**Mean nearest-neighbour distance and formation energy of crystals that contain oxygen**

Calculations with revPBE+D3(BJ) in Quantum ESPRESSO 7.5 give the mean nearest-neighbour distance and formation energy of the 11 crystals that contain oxygen shown in the table. The mean atomic mass follows from the formula alone and is not computed.

| crystal | mean nearest-neighbour distance (Å) | mean atomic mass (u) | formation energy (eV/atom) |
|---|---|---|---|
| SiO2 (I4_1/amd) | 1.76 | 20.03 | -2.57 |
| SiO2 (rutile) | 1.76 | 20.03 | -2.66 |
| SiO2 (P3_121) | 1.62 | 20.03 | -2.71 |
| MgO (rock salt) | 2.10 | 20.15 | -2.83 |
| CaO (rock salt) | 2.39 | 28.04 | -3.09 |
| LaAlO3 (cubic perovskite) | 2.05 | 42.78 | -3.33 |
| LiAgO (half-Heusler) | 2.30 | 43.60 | -0.64 |
| SrO (rock salt) | 2.58 | 51.81 | -2.84 |
| LiBiO2 (P4mm) | 2.05 | 61.98 | -1.46 |
| KBiO2 (P4mm) | 2.34 | 70.02 | -1.21 |
| LaTlO3 (cubic perovskite) | 2.32 | 78.26 | -1.52 |

The mean atomic mass and the mean nearest-neighbour distance tend to rise together: where the mean atomic mass is higher, the mean nearest-neighbour distance is usually larger too. The trend does not hold for every pair. LiBiO2 has the higher mean atomic mass (61.98 u against 28.04 u), yet its mean nearest-neighbour distance is smaller than that of CaO (2.05 Å against 2.39 Å).

The series MgO 2.10 Å, CaO 2.39 Å, SrO 2.58 Å varies only one element down a group of the periodic table. The mean nearest-neighbour distance rises at every step. Reading down the mean nearest-neighbour distance column, the largest value is that of SrO, 2.58 Å, and the smallest value is that of SiO2 (P3_121), 1.62 Å.